With LDA in VASP, the lattice parameter a and density were calculated for 8 crystals of the Cu3Au type that contain zinc. The results are listed in the table. The mean atomic mass is not a result of the calculations. It follows from the formula.

```
crystal  mean atomic mass (u)  a (Å)  density (g/cm³)
ZnHg3                     167  4.316            13.79
ZnPt3                     163  3.849            18.95
Zn3Re                      96  3.752            12.03
Zn3Ag                      76  3.827             9.00
NbZn3                      72  3.842             8.46
MnZn3                      63  3.660             8.50
MgZn3                      55  3.893             6.20
Li3Zn                      22  3.918             2.38
```

In this table, no clear relation is seen between lattice parameter a and density. The lattice parameter a is almost equal for ZnPt3 (3.849 Å) and NbZn3 (3.842 Å). The density, however, is 18.95 g/cm³ for ZnPt3 and 8.46 g/cm³ for NbZn3. At the top of the range in lattice parameter a stands ZnHg3, with 4.316 Å. At the bottom stands MnZn3, with 3.660 Å.

It is known that LDA usually gives slightly smaller volumes than measured. The densities are thus slightly too high.